### Table of energy above the bulk, mean nearest-neighbour distance and band gap for sheets that contain antimony

For 8 sheets that contain antimony I calculated the energy above the bulk, mean nearest-neighbour distance and band gap with r2SCAN+D4, using VASP, and collected the results below.

```
crystal	form	energy above the bulk (J/m²)	mean nearest-neighbour distance (Å)	band gap (eV)
Sb2TeSeS	2 layers	0.33	2.856	0.37
Sb2TeSe2	3 layers	0.27	2.875	0.68
Bi2Sb2Te3Se3	2 layers	0.26	2.896	0.60
InSbSe3	2 layers	0.27	2.761	0.58
Sb2S3	3 layers	0.25	2.703	0.68
AlSb	2 layers	0.41	2.796	0.00
BiSbTe3	3 layers	0.26	3.060	0.62
Sb2Se3	2 layers	0.26	2.828	0.51
```

There is no clear trend linking mean nearest-neighbour distance to band gap among these crystals. The largest mean nearest-neighbour distance belongs to BiSbTe3 (3.060 Å), the smallest to Sb2S3 (2.703 Å).